### Calculated values of minimum direct gap, density and mean nearest-neighbour distance: crystals of three elements

This entry collects minimum direct gap, density and mean nearest-neighbour distance for 8 crystals of three elements. The values come from r2SCAN+D3(BJ)+SOC calculations carried out in the unnamed code.

```
crystal  structure  minimum direct gap (eV)  density (g/cm³)  mean nearest-neighbour distance (Å)
Hf2SeS3         Cm                      1.1            6.374                               2.5569
GaIn3P4         Cm                      1.2            4.661                               2.4480
ZrHfO4       P-4m2                      4.9            8.326                               2.0649
Cd4Se3S        R3m                      1.0            5.427                               2.5978
ScSiS3       P-31m                      1.3            2.649                               2.2340
ScSiSe3      P-31m                      1.4            4.244                               2.3658
Mg4Se3S        R3m                      3.3            3.047                               2.5116
ZrHfS4       P-4m2                      1.2            5.422                               2.5244
```

The density is highest for ZrHfO4, at 8.326 g/cm³, and lowest for ScSiS3, at 2.649 g/cm³. The density shows no obvious dependence on the mean nearest-neighbour distance across the table.